The values in this table are calculated density of states near the Fermi level, density and formation energy for 8 crystals that contain platinum, obtained with vdW-DF-C09 as implemented in SIESTA.

```
crystal     structure  DOS within 0.2 eV of the Fermi level (states/eV per atom)  density (g/cm³)  formation energy (eV/atom)
Nb3AlPtMo3       Pmm2                                                       1.15           10.188                     -0.2289
CoPt        CsCl type                                                       1.77           15.910                      0.1184
Al2CuPt         P-6m2                                                       0.34            9.018                     -0.4123
Ni3Pt3P2        P-4m2                                                       0.96           13.325                     -0.1048
InCuPt2        P4/mmm                                                       0.26           15.341                     -0.3098
CoNiPt2Ge4         Pm                                                       0.37           11.166                     -0.3410
Pt2RuTe6         C2/m                                                       0.47            9.332                     -0.1724
NiPtIr2Si4         Pm                                                       0.24           11.098                     -0.6440
```

The highest formation energy in the table belongs to CoPt, at 0.1184 eV/atom, and the lowest to NiPtIr2Si4, at -0.6440 eV/atom. A higher formation energy is, as a rule, accompanied by a higher density of states near the Fermi level. The tendency does not hold for Ni3Pt3P2 and Nb3AlPtMo3. Although the formation energy of Ni3Pt3P2, -0.1048 eV/atom, is higher than that of Nb3AlPtMo3, -0.2289 eV/atom, its density of states near the Fermi level of 0.96 states/eV per atom is lower than the 1.15 states/eV per atom of Nb3AlPtMo3.